The table below lists the ionisation energy, band gap and mean nearest-neighbour distance of 7 films that contain indium, calculated at the AM05 level with SIESTA.

| crystal | crystal structure | film | ionisation energy (eV) | band gap (eV) | mean nearest-neighbour distance (Å) |
|---|---|---|---|---|---|
| Ga3InO6(100) | – | 12 Å, In at the surface | 6.848 | 2.0 | 1.898 |
| In2O3(0001) | P3_121 | 4.9 Å | 6.474 | 1.0 | 2.054 |
| InN(110) | zinc blende | 12.5 Å | 5.138 | 0.4 | 2.147 |
| GaIn4As4P(100) | I-4m2 | 8.4 Å | 4.803 | 1.0 | 2.566 |
| GaIn2Sb3(11-20) | P3m1 | 4.5 Å | 4.690 | 1.2 | 2.723 |
| KInTe2(101) | I4/mcm | 5.7 Å | 4.301 | 1.9 | 3.002 |
| YInP2(110) | – | 8 Å, Y at the surface | 4.265 | 0.5 | 2.617 |

At the top of the range for mean nearest-neighbour distance is KInTe2(101), with 3.002 Å. At the bottom is Ga3InO6(100), with 1.898 Å. There is a general tendency for the ionisation energy to be lower where the mean nearest-neighbour distance is larger. Compare GaIn2Sb3(11-20) with YInP2(110): mean nearest-neighbour distance 2.723 Å against 2.617 Å, ionisation energy 4.690 eV against 4.265 eV. Here the larger mean nearest-neighbour distance comes with a higher ionisation energy, contrary to the tendency.